Maximum zone-centre phonon frequency without LO shift, transverse speed of sound and shear modulus of crystals that contain arsenic

Calculations with PBEsol in the unnamed plane-wave code supplied the maximum zone-centre phonon frequency without LO shift, transverse speed of sound and shear modulus shown for the 11 crystals that contain arsenic in this table.

```
crystal       structure  max. phonon at Γ, no LO shift (cm⁻¹)  transverse speed of sound (km/s)  shear modulus (GPa)
B6AsN5               Cm                                  1100                             7.979               263.28
B3SbAsP            P3m1                                   755                             4.770               114.88
Nb2V2Si4As3P       I4mm                                   524                             4.214               109.75
Al3In2AsP4          R3m                                   455                             3.204                38.05
InSbAsN            P3m1                                   449                             1.835                20.41
Al6As5P            P3m1                                   434                             3.344                39.17
In5AsP4             I-4                                   333                             2.507                31.12
Ga3SbAsP           Imm2                                   332                             2.802                40.25
Sc3AgAs2Se2       P-4m2                                   280                             1.221                 6.31
Ba2MgAs2         Cmc2_1                                   253                             2.178                22.41
GaIn3BiAs3         Amm2                                   209                             1.853                20.80
```

Of the crystals in the table, B6AsN5 has the highest maximum zone-centre phonon frequency without LO shift, at 1100 cm⁻¹, and GaIn3BiAs3 has the lowest, at 209 cm⁻¹. As a rule, though with exceptions, a crystal whose maximum zone-centre phonon frequency without LO shift is higher also has a higher transverse speed of sound. Not every pair follows it, however. For InSbAsN the maximum zone-centre phonon frequency without LO shift is 449 cm⁻¹ and for Ga3SbAsP it is 332 cm⁻¹, so InSbAsN has the higher maximum zone-centre phonon frequency without LO shift, but its transverse speed of sound of 1.835 km/s is lower than the 2.802 km/s found for Ga3SbAsP. The same pattern is broken again by Sc3AgAs2Se2 and GaIn3BiAs3. Here Sc3AgAs2Se2 shows the higher maximum zone-centre phonon frequency without LO shift (280 cm⁻¹, while GaIn3BiAs3 has 209 cm⁻¹), and still the transverse speed of sound of Sc3AgAs2Se2, 1.221 km/s, is lower than the 1.853 km/s of GaIn3BiAs3.